This table gives computed volumes per atom for 11 crystals of space group Pmm2. The calculations used PET-OMat-S as implemented in UPET. The mean atomic mass column requires no calculation. The formula alone determines it.

```
crystal     volume per atom (Å³)  mean atomic mass (u)
Pb4Te2SeS                 32.072                   149
In4Sb3P                   33.751                   107
In3CuAg3Sn                21.117                   106
InNi3Pd3Sn                16.104                    91
Ge7Sn                     25.510                    78
Ta2NbRuN4                 10.824                    76
ZrHf2NbO8                 11.218                    56
Al4Co2RhRu                12.613                    54
MgZn3O4                   12.351                    36
Ca2NbFeO6                 12.960                    32
V2O5                      11.041                    26
```

Crystals with a higher mean atomic mass tend to have a larger volume per atom. The trend is not strict. An exception appears for Ta2NbRuN4 and Ca2NbFeO6. Their mean atomic masses are 76 u and 32 u, so the mean atomic mass of Ta2NbRuN4 is higher. Their volumes per atom are 10.824 Å³ and 12.960 Å³, so the volume per atom of Ta2NbRuN4 is smaller. The mean atomic mass barely separates In4Sb3P (107 u) from In3CuAg3Sn (106 u). The volume per atom does, with 33.751 Å³ against 21.117 Å³.